This entry lists 12 crystals of space group R3c that contain oxygen together with their lattice parameter c, mean nearest-neighbour distance and band gap, which I obtained from LDA calculations in CP2K. Mean atomic masses follow from the formulas and are given here only for comparison.

| crystal | c (Å) | mean nearest-neighbour distance (Å) | band gap (eV) | mean atomic mass (u) |
|---|---|---|---|---|
| CoBiO3 | 12.814 | 1.994 | 0.000 | 63.18 |
| TiInO3 | 13.029 | 1.989 | 0.000 | 42.14 |
| TiFeO3 | 13.643 | 1.907 | 0.000 | 30.34 |
| TiAlO3 | 13.186 | 1.881 | 0.000 | 24.57 |
| AlFeO3 | 13.062 | 1.875 | 0.223 | 26.16 |
| TiMnO3 | 13.579 | 1.897 | 0.387 | 30.16 |
| GaInO3 | 13.687 | 1.970 | 1.724 | 46.51 |
| ZnGeO3 | 12.928 | 1.876 | 1.871 | 37.20 |
| AlBiO3 | 13.176 | 1.960 | 2.582 | 56.79 |
| LaBiO3 | 14.652 | 2.281 | 3.125 | 79.18 |
| ZrZnO3 | 14.199 | 1.992 | 3.794 | 40.92 |
| ScGaO3 | 13.611 | 1.948 | 3.979 | 32.54 |

As a rule, a larger mean nearest-neighbour distance goes with a higher mean atomic mass in this table. An exception I find is ZrZnO3, whose mean nearest-neighbour distance (1.992 Å) is larger than that of AlBiO3 (1.960 Å) while its mean atomic mass (40.92 u) is lower than that of AlBiO3 (56.79 u).

A further exception appears when I compare TiFeO3 with ZnGeO3. TiFeO3 has the larger mean nearest-neighbour distance of the two, 1.907 Å against 1.876 Å, yet the mean atomic mass of TiFeO3 is lower, with 30.34 u against 37.20 u for ZnGeO3. CoBiO3 and ZrZnO3 are almost equal in mean nearest-neighbour distance, at 1.994 Å and 1.992 Å. Their mean atomic masses, 63.18 u and 40.92 u, are not. Band gaps calculated with LDA are usually smaller than measured ones.